## Computed values for crystals that contain oxygen: effective hole mass and minimum direct gap

The table summarizes r2SCAN results from Quantum ESPRESSO for the effective hole mass and minimum direct gap of 7 crystals that contain oxygen. We used crystal structures relaxed earlier with LDA.

```
crystal,structure,hole mass (mₑ),minimum direct gap (eV)
Si2CO6,C2,2.8,7.258
Li2TaNbO6,R3,2.5,3.938
Mg5ZnO6,P-3m1,1.8,4.514
YAlO3,R-3,1.6,5.491
SiO2,rutile,1.2,6.273
LaScAl2O6,R32,1.0,4.521
Ca5ZnO6,P-3m1,1.0,4.213
```

We find no consistent pattern linking the effective hole mass to the minimum direct gap in this table.